Films that contain sulfur: computed electron affinity, ionisation energy and minimum direct gap

Calculations with PBEsol+D3(BJ), carried out in VASP, give the electron affinity, ionisation energy and minimum direct gap of the 6 films that contain sulfur listed below. Relaxed structures were taken from a prior step with r2SCAN.

<table>
<tr><th>crystal</th><th>crystal structure</th><th>film</th><th>electron affinity (eV)</th><th>ionisation energy (eV)</th><th>minimum direct gap (eV)</th></tr>
<tr><td>Zn2BeSe2S(11-20)</td><td>P3m1</td><td>5.7 Å</td><td>3.85</td><td>5.93</td><td>2.284</td></tr>
<tr><td>Zn2CdSeS2(100)</td><td>I-4m2</td><td>7.9 Å</td><td>4.05</td><td>5.83</td><td>1.784</td></tr>
<tr><td>La2SO2(10-11)</td><td>P-3m1</td><td>9.3 Å</td><td>2.02</td><td>4.84</td><td>2.921</td></tr>
<tr><td>Cu2S(001)</td><td>P4_32_12</td><td>10.4 Å</td><td>3.69</td><td>4.64</td><td>0.972</td></tr>
<tr><td>SrAgSF(100)</td><td>P4/nmm</td><td>8.1 Å</td><td>2.99</td><td>3.90</td><td>0.913</td></tr>
<tr><td>LaSO(110)</td><td>Cmce</td><td>13.4 Å</td><td>1.89</td><td>3.58</td><td>1.771</td></tr>
</table>

In most cases, a crystal with a larger minimum direct gap also has a higher ionisation energy. La2SO2(10-11) and Zn2BeSe2S(11-20) run against this tendency: the minimum direct gap of La2SO2(10-11) is larger (2.921 eV against 2.284 eV), yet its ionisation energy is lower (4.84 eV against 5.93 eV). At one end of the range lies La2SO2(10-11), with a minimum direct gap of 2.921 eV. At the other lies SrAgSF(100), with 0.913 eV. Close in minimum direct gap (1.784 eV and 1.771 eV), the crystals Zn2CdSeS2(100) and LaSO(110) are far apart in ionisation energy, at 5.83 eV and 3.58 eV.